### The formation energy, density, band gap and volume per atom of crystals that contain sodium

Calculations with VASP 6.6.1 at the LAK level furnish the formation energy, density, band gap and volume per atom of the 13 crystals that contain sodium collected in the following table.

| crystal | structure | formation energy (eV/atom) | density (g/cm³) | band gap (eV) | volume per atom (Å³) |
|---|---|---|---|---|---|
| Na2PdO6 | R-3 | -0.7623 | 4.06 | 0.6 | 11.3 |
| NaTaO3 | R3c | -3.0095 | 6.98 | 3.9 | 12.0 |
| NaLaHfTiO6 | F-43m | -3.4676 | 6.27 | 3.0 | 12.8 |
| NaSbO3 | R-3 | -1.9339 | 4.96 | 3.7 | 12.9 |
| Na2MoO4 | spinel | -2.3740 | 3.72 | 4.8 | 13.1 |
| K3NaS2O8 | P-3m1 | -2.1232 | 2.80 | 6.4 | 14.1 |
| BaNaRePbO6 | F-43m | -2.1212 | 7.53 | 2.2 | 14.3 |
| K3NaSe2O8 | P-3m1 | -1.6191 | 3.26 | 4.6 | 15.5 |
| K3NaTe2O8 | P-3m1 | -1.6230 | 3.64 | 3.3 | 17.0 |
| NaCuSe | P4/nmm | -0.7206 | 4.82 | 0.9 | 19.0 |
| Na2MgPb | P6_3/mmc | -0.1694 | 3.89 | 0.0 | 29.6 |
| NaS4I | I4_1/amd | -0.1634 | 2.53 | 0.0 | 30.4 |
| Cs2NaCl3 | P-3m1 | -2.2037 | 3.20 | 5.2 | 34.2 |

Taken as a whole, the table shows the band gap decreasing as the formation energy increases, albeit not in every case. The tendency does not hold for K3NaS2O8 and NaLaHfTiO6. Although the formation energy of K3NaS2O8 is higher (-2.1232 eV/atom as against -3.4676 eV/atom), its band gap of 6.4 eV is larger than the 3.0 eV of NaLaHfTiO6.

A similar departure is seen for K3NaSe2O8 relative to BaNaRePbO6: with a formation energy of -1.6191 eV/atom against -2.1212 eV/atom, K3NaSe2O8 has the higher value, and yet its band gap is larger, 4.6 eV compared with 2.2 eV for BaNaRePbO6. With formation energies of -2.1232 eV/atom and -2.1212 eV/atom, K3NaS2O8 and BaNaRePbO6 are hardly distinguishable in this respect, yet the band gap is 6.4 eV for the one and 2.2 eV for the other.